We calculated the band gap, electron affinity and ionisation energy of 6 films that contain phosphorus with vdW-DF-cx in VASP 6.6.1, and the table collects the results. Before these calculations, the crystal structures had been relaxed with PBE.

```
crystal	crystal structure	film	band gap (eV)	electron affinity (eV)	ionisation energy (eV)
AuPS4(100)	I-4	13.1 Å	0.55	5.307	5.86
Al5As2P3(100)	Imm2	5.9 Å	0.33	5.193	5.53
AlGaTlP3(010)	Imm2	6.0 Å	0.37	4.872	5.24
AlPO4(001)	P2_1	9.0 Å	3.76	4.152	7.91
AlIn2P3(11-20)	P3m1	8.2 Å	1.44	4.067	5.51
BaGaCuP2(100)	I-4m2	7.9 Å	0.25	3.507	3.76
```

AlPO4(001) has the largest band gap in the table, 3.76 eV, and BaGaCuP2(100) the smallest, 0.25 eV. A larger band gap tends to go with a higher ionisation energy in this table. The tendency does not hold for AlGaTlP3(010) and Al5As2P3(100). Although AlGaTlP3(010) has the larger band gap, 0.37 eV compared with 0.33 eV, its ionisation energy of 5.24 eV is lower than the 5.53 eV of Al5As2P3(100).